Calculations with PBEsol in VASP gave the electronic permittivity and Poisson's ratio shown here for 17 crystals that contain oxygen.

\begin{tabular}{lrr}
\hline
crystal & electronic relative permittivity & Poisson's ratio \\
\hline
RbYO2 (R-3m) & 3.76 & 0.2536 \\
AlGaIn2O6 (Cm) & 4.43 & 0.3005 \\
Ba2TaGaO6 (Fm-3m) & 4.89 & 0.2724 \\
Sc2AlGaO6 (R3) & 4.41 & 0.2999 \\
BaTaSbO6 (P312) & 3.83 & 0.3138 \\
Mg3ZnSi2O8 (P-3m1) & 3.09 & 0.3186 \\
AlInB2O6 (R-3) & 3.52 & 0.2759 \\
LaY2AlO6 (R3) & 4.51 & 0.3029 \\
BaTi2SnO6 (Amm2) & 6.60 & 0.2385 \\
ScZnInO4 (R3m) & 4.65 & 0.3510 \\
Ca2TaAlO6 (Fm-3m) & 4.43 & 0.2571 \\
Si2GeSnO8 (Cmmm) & 3.98 & 0.2567 \\
V2Cd2O7 (Fd-3m) & 12.11 & 0.2935 \\
ZnWO4 (P2/c) & 5.46 & 0.3401 \\
YGaO3 (P3m1) & 4.87 & 0.3072 \\
Ba2BiAsO6 (Fm-3m) & 5.86 & 0.2931 \\
YTaSi2O8 (I-4m2) & 4.19 & 0.3019 \\
\hline
\end{tabular}

The data give no consistent trend of Poisson's ratio with electronic permittivity.